### The surface energy, electron affinity and minimum direct gap of films that contain boron

For this report I calculated the surface energy, electron affinity and minimum direct gap of 9 films that contain boron, using PBE in GPAW, and the results are gathered in the table below.

```
crystal,crystal structure,film,surface energy (J/m²),electron affinity (eV),minimum direct gap (eV)
Al2In2BP5(010),Cm,5.8 Å,0.70,4.90,0.47
InBSbP(11-20),P3m1,5.9 Å,0.45,4.59,0.63
CaPbB4C4(100),I422,8.1 Å,1.89,4.01,0.73
AlInBAs3(11-20),P3m1,7.9 Å,0.28,4.22,0.96
B2PN(11-20),P3m1,5.8 Å,-0.52,4.42,1.06
AlBPN(11-20),P3m1,9.5 Å,1.22,3.43,1.62
AlBN2(11-20),R3m,5.7 Å,0.60,2.66,2.81
Sr2MgB2O6(100),C2/m,12.0 Å,0.86,1.13,3.27
KBH4(110),F-43m,4.7 Å,0.18,1.30,5.44
```

The minimum direct gap is largest for KBH4(110), at 5.44 eV, and smallest for Al2In2BP5(010), at 0.47 eV. In most cases a larger minimum direct gap goes with a smaller electron affinity. One exception concerns B2PN(11-20) and CaPbB4C4(100). The minimum direct gap is larger for B2PN(11-20) (1.06 eV) than for CaPbB4C4(100) (0.73 eV), while the electron affinity of B2PN(11-20), at 4.42 eV, is larger than that of CaPbB4C4(100), at 4.01 eV. The mean minimum direct gap is 0.69 eV for the 3 crystals that contain indium and 2.49 eV for all the others.